This entry collects band gap, Young's modulus, Poisson's ratio and transverse speed of sound for 6 crystals of space group P2/m. None of the values is measured: I calculated all of them in Quantum ESPRESSO 7.5 with PBE.

| crystal | band gap (eV) | Young's modulus (GPa) | Poisson's ratio | transverse speed of sound (km/s) |
|---|---|---|---|---|
| Al2CuAu | 0.000 | 76.0 | 0.38 | 1.8 |
| NaLiSc2F8 | 5.974 | 51.2 | 0.36 | 2.5 |
| Al2CuAg | 0.000 | 81.6 | 0.36 | 2.2 |
| Al2CuPt | 0.000 | 144.1 | 0.33 | 2.4 |
| LaSc2AlN4 | 0.365 | 223.6 | 0.27 | 4.2 |
| YSc2AlN4 | 0.328 | 308.3 | 0.22 | 5.2 |

A higher transverse speed of sound mostly goes with a lower Poisson's ratio in this table. The Poisson's ratio of NaLiSc2F8 is higher than that of Al2CuPt (0.36 against 0.33), even though NaLiSc2F8 has the higher transverse speed of sound (2.5 km/s against 2.4 km/s). I find the highest transverse speed of sound for YSc2AlN4 and the lowest for Al2CuAu, at 5.2 km/s and 1.8 km/s respectively.